The band gap and effective hole mass of 12 crystals of space group Cmmm, calculated at the mBJ level with VASP 6.6.1, are listed in the table. Structural relaxation was performed separately, using PBE, before the properties were computed. Unlike the other quantities, the mean atomic mass is fixed by the chemical formula and requires no calculation.

| crystal | band gap (eV) | hole mass (mₑ) | mean atomic mass (u) |
|---|---|---|---|
| TaSbO5 | 2.13 | 2.801 | 55 |
| MnPbO4 | 0.36 | 2.667 | 54 |
| Sc2TaNbO8 | 3.10 | 2.598 | 41 |
| ZrHfO4 | 4.54 | 2.250 | 56 |
| ZrHf2SnO8 | 4.29 | 2.181 | 58 |
| MnSiO4 | 1.11 | 2.087 | 25 |
| LiInO2 | 3.21 | 2.086 | 38 |
| MnSnO4 | 1.50 | 2.059 | 40 |
| HfSnO4 | 3.92 | 1.998 | 60 |
| MnGeO4 | 1.37 | 1.952 | 32 |
| RbHf2AlS4O2 | 1.43 | 0.926 | 63 |
| Sc3TaO7 | 4.15 | 0.874 | 39 |

The largest effective hole mass is found for TaSbO5 (2.801 mₑ), the smallest for Sc3TaO7 (0.874 mₑ). For the crystals considered here, mean atomic mass and effective hole mass vary largely independently of each other. It should be kept in mind that such calculations do not show whether every one of these crystals can be made. Some of them exist only on paper.